Table of band gap and effective hole mass for crystals of space group Cm that contain phosphorus

Calculations with PBE in Quantum ESPRESSO gave the band gap and effective hole mass of 14 crystals of space group Cm that contain phosphorus, which the table reports. The mean atomic mass follows from the chemical formula and is not a result of the calculations. Band gaps calculated with PBE are usually smaller than measured ones. Calculations of this kind do not show whether all of these crystals can be made. Some exist only on paper.

\begin{tabular}{lrrr}
\hline
crystal & mean atomic mass (u) & band gap (eV) & hole mass (mₑ) \\
\hline
Ga8As7P & 69.6 & 0.31 & 0.056 \\
Ga3In2As2P3 & 68.2 & 0.46 & 0.089 \\
Ga3As2P & 65.0 & 0.57 & 0.108 \\
Ga7InAs3P5 & 61.4 & 0.76 & 0.130 \\
Al4SbAs2P & 51.3 & 0.97 & 0.235 \\
Al5GaAs4P2 & 47.2 & 1.43 & 0.236 \\
Al4SbAsP2 & 45.8 & 0.82 & 0.252 \\
Al3Ga2InP6 & 43.4 & 1.55 & 0.272 \\
Al2GaAsP2 & 43.4 & 1.57 & 0.307 \\
Al4In3As2P5 & 54.1 & 1.14 & 0.389 \\
Al2B4P5N & 22.2 & 0.96 & 0.396 \\
Al5AsP3N & 31.7 & 0.31 & 0.401 \\
Al5GaP6 & 32.5 & 1.85 & 0.404 \\
Al5BP6 & 27.6 & 1.08 & 0.408 \\
\hline
\end{tabular}

Crystals with a larger effective hole mass tend to have a lower mean atomic mass. Al4In3As2P5 and Al4SbAsP2 depart from this tendency. The effective hole mass of Al4In3As2P5 is larger (0.389 mₑ against 0.252 mₑ), but its mean atomic mass is higher (54.1 u against 45.8 u). A similar effective hole mass does not imply a similar mean atomic mass: Al4In3As2P5 has 0.389 mₑ and 54.1 u, Al2B4P5N has 0.396 mₑ and 22.2 u.